Computed density, mean nearest-neighbour distance and density of states near the Fermi level for crystals of two elements

Values for density, mean nearest-neighbour distance and density of states near the Fermi level of 6 crystals of two elements come from rVV10 calculations run in VASP.

```
crystal	density (g/cm³)	mean nearest-neighbour distance (Å)	DOS within 0.2 eV of the Fermi level (states/eV per atom)
V3Ni (Pm-3n)	6.814	2.414	1.6
V3Ga (Pm-3n)	6.680	2.471	1.9
ReW2 (Fmmm)	18.952	2.748	0.8
TiAl2 (Immm)	3.457	2.775	1.0
ScCu (CsCl type)	5.180	2.827	0.7
Sn2Te (Cmcm)	5.312	2.880	0.2
```

- Where the mean nearest-neighbour distance is larger, the density of states near the Fermi level is mostly lower.
- One exception is V3Ga. Its mean nearest-neighbour distance is larger than that of V3Ni (2.471 Å vs 2.414 Å), but its density of states near the Fermi level is higher (1.9 states/eV per atom vs 1.6 states/eV per atom).
- The density of states near the Fermi level ranges from 0.2 states/eV per atom for Sn2Te to 1.9 states/eV per atom for V3Ga.